### Values of outward shift of the neighbours, defect formation energy and maximum shift of a host atom for point defects in crystals that contain silicon

Each row holds one of 14 point defects in crystals that contain silicon. The columns give outward shift of the neighbours, defect formation energy and maximum shift of a host atom. The values come from calculations with r2SCAN in the unnamed code.

| crystal | crystal structure | defect | mean outward shift of neighbours (Å) | defect formation energy (eV) | max. shift of a host atom (Å) |
|---|---|---|---|---|---|
| Al7Si | P4/mmm | Al-on-Si antisite, cell of 32 atoms | 0.013 | −0.632 | 0.036 |
| Si3Ge7C4 | R3m | C vacancy (site 3 of 4), cell of 41 atoms | −0.238 | 0.383 | 1.185 |
| Si8Ge5Sn | R3m | Sn-on-Ge antisite (site 1 of 5), cell of 42 atoms | 0.136 | 0.465 | 0.137 |
| Ba5Si3 | P4/ncc | Si vacancy (next to 9 Ba), cell of 31 atoms | 0.116 | 1.760 | 0.138 |
| MoSi2 | P6_222 | Si vacancy, cell of 26 atoms | −0.040 | 1.764 | 0.172 |
| RuWSi | P-62m | W-on-Si antisite (3-fold site), cell of 27 atoms | 0.058 | 2.206 | 0.093 |
| RuSi | CsCl type | Ru vacancy, cell of 31 atoms | −0.113 | 2.248 | 0.113 |
| WSiGe | C2/m | W vacancy, cell of 35 atoms | −0.043 | 2.336 | 0.132 |
| LaPt3Si | P4mm | Si vacancy, cell of 29 atoms | −0.103 | 2.524 | 0.125 |
| Nb2Si3C5 | Imm2 | Si vacancy (site 1 of 2), cell of 29 atoms | 0.336 | 2.578 | 0.440 |
| CoNi3Si8 | Cmmm | Ni vacancy (site 2 of 2), cell of 23 atoms | −0.057 | 2.948 | 0.202 |
| Si9C | R3m | Si vacancy (site 8 of 9), cell of 39 atoms | −0.094 | 3.409 | 0.236 |
| Si3N4 | P6_3/m | N vacancy (site 1 of 2), cell of 41 atoms | −0.078 | 4.029 | 0.078 |
| Si2GeN4 | P1 | N vacancy (site 9 of 16), cell of 27 atoms | −0.088 | 4.593 | 0.185 |

In this table the defect formation energy and the maximum shift of a host atom show no clear relation. Of the crystals in the table, the C vacancy in Si3Ge7C4 has the largest maximum shift of a host atom, at 1.185 Å. The smallest maximum shift of a host atom belongs to the Al-on-Si antisite in Al7Si, at 0.036 Å. Split the table by whether the crystals contain carbon. The 3 that do have a mean maximum shift of a host atom of 0.620 Å. The others have a mean of 0.128 Å. No charged defects are considered. The energies assume atoms are exchanged with the pure elements.